Calculated mean nearest-neighbour distance and band gap are given below for 12 single layers. All values were obtained with WC using SIESTA 5.4.2.

```
crystal    mean nearest-neighbour distance (Å)  band gap (eV)
CrFeO4                                    1.89          0.000
TiTe2                                     2.77          0.000
BiSb5S9                                   2.72          0.652
Nb2TeS3                                   2.52          0.000
BiSb5Te9                                  3.04          0.762
Zr2SnS6                                   2.57          0.538
ScSbTe2Se                                 2.89          0.933
V2Br3F3                                   2.18          0.000
BiSbTeSe2                                 2.92          0.877
BiSb5Se9                                  2.85          0.579
ZnHgBr4                                   2.67          2.398
BiSbSe3                                   2.88          0.724
```

On the whole, the mean nearest-neighbour distance tends to be larger where the band gap is larger. ZnHgBr4 does not follow this pattern: its band gap is larger than that of BiSbSe3 (2.398 eV against 0.724 eV), yet its mean nearest-neighbour distance is smaller (2.67 Å against 2.88 Å).